Listed below are the volume per atom and formation energy of 11 crystals that contain lanthanum, as obtained from calculations at the PET-OMat-S+D3(BJ) level with UPET 0.3.1. It should be added that the mean atomic mass follows from the formula alone and is not an outcome of the calculations.

```
crystal,structure,volume per atom (Å³),formation energy (eV/atom),mean atomic mass (u)
Na2La2AsCl5,I4/mmm,31.0,-2.01,57.60
RbKLa2Te4,C2/m,38.7,-1.48,114.10
Na2La2NCl5,I4/mmm,27.1,-1.90,51.51
LaAlSe3,I-4m2,29.2,-1.27,80.56
KLaBrN,R3m,24.9,-1.53,67.98
LaAsI6,R3,41.1,-1.16,121.90
NaLaTe2,R-3m,33.0,-1.40,104.27
Cs3La3Si2Cl4,Cc,37.2,-1.35,84.45
LaLu3N4,Pm-3m,14.5,-1.80,89.98
LaCl3,P6_3/m,26.1,-2.76,61.31
NaLaMg4Bi4,P2/m,29.8,-0.42,109.50
```

On the whole, a higher mean atomic mass is accompanied by a higher formation energy. One departure from the trend concerns RbKLa2Te4 and LaAlSe3. With 114.10 u against 80.56 u, RbKLa2Te4 has the higher mean atomic mass, but its formation energy (-1.48 eV/atom) is lower than that of LaAlSe3 (-1.27 eV/atom). LaCl3 and Na2La2NCl5 likewise do not follow the tendency. LaCl3 shows the higher mean atomic mass, 61.31 u compared with 51.51 u for Na2La2NCl5, but its formation energy, -2.76 eV/atom, is lower than the -1.90 eV/atom of Na2La2NCl5. Of all entries, NaLaMg4Bi4 has the highest formation energy and LaCl3 the lowest formation energy, at -0.42 eV/atom and -2.76 eV/atom respectively. Taking separately the 4 crystals that contain chlorine, one finds a mean formation energy of -2.00 eV/atom for them and of -1.29 eV/atom for the rest.